**Calculated volume per atom and density of crystals of three elements**

All volume per atom and density values for the 14 crystals of three elements below were calculated in SevenNet at the SevenNet-l3i5 level.

```
crystal	structure	volume per atom (Å³)	density (g/cm³)
CuAuSn2	P-3m1	21.430	9.6
Hf3TiO8	Pmm2	11.078	8.9
CaAu2Si2	I4/mmm	19.306	8.4
HfGeO4	P-4m2	10.841	8.0
Cr2MoGe6	C222	14.797	7.9
Ti3NbCo8	R3m	12.370	7.9
Al2Cu5Ag	Amm2	13.261	7.5
Sn2PbSe3	P-3m1	28.588	6.6
AlIn2Sb3	P-3m1	27.408	6.3
ZrVC2	P4/nmm	11.223	6.1
CrW3O12	Pmm2	14.094	5.9
Sr2Co2O5	P4/mmm	12.953	5.3
Y3H5C	P-62m	12.480	4.2
V2Zn2O7	C2/m	12.678	4.1
```

No evident connection between the density and the volume per atom emerges from these data. The density of a crystal equals its mean atomic mass divided by its volume per atom. When the mass is given in u and the volume in Å³, the result times 1.6605 is the density in g/cm³. Of all the crystals in the table, Sn2PbSe3 shows the largest volume per atom (28.588 Å³) and HfGeO4 the smallest (10.841 Å³). Averaged over the 5 entries that contain oxygen, the volume per atom is 12.329 Å³, compared with 17.874 Å³ for the rest.